Effective electron mass and volume per atom of crystals that contain strontium

Listed below are the effective electron mass and volume per atom of 11 crystals that contain strontium, as calculated using PBEsol and the VASP code.

| crystal | structure | electron mass (mₑ) | volume per atom (Å³) |
|---|---|---|---|
| Ba2SrSeO6 | Fm-3m | 0.491 | 14.525 |
| Sr3Sc2S6 | I4/mmm | 0.950 | 24.845 |
| SrH2 | fluorite | 0.473 | 16.247 |
| Sr2ZnWO6 | Fm-3m | 1.603 | 12.502 |
| SrHfTaNbO8 | Cm | 1.345 | 13.797 |
| SrLi4Se2Cl2 | P4/mmm | 0.729 | 23.373 |
| Sr2ClF3 | Pn-3m | 0.495 | 19.494 |
| Sr5Se4O | I4/mmm | 0.441 | 27.642 |
| Ba2SrHf2TiO9 | Cmmm | 0.727 | 13.484 |
| CsSrCl3 | Cmcm | 0.413 | 33.299 |
| Sr2VInO6 | Fm-3m | 2.076 | 12.559 |

Among the crystals considered, CsSrCl3 has the largest volume per atom (33.299 Å³) and Sr2ZnWO6 the smallest (12.502 Å³). The effective electron mass tends to be smaller where the volume per atom is larger, although the trend is not strict. One departure from the trend involves Sr3Sc2S6 and Ba2SrSeO6: Sr3Sc2S6 has the larger volume per atom of the two (24.845 Å³ versus 14.525 Å³) but the larger effective electron mass (0.950 mₑ versus 0.491 mₑ).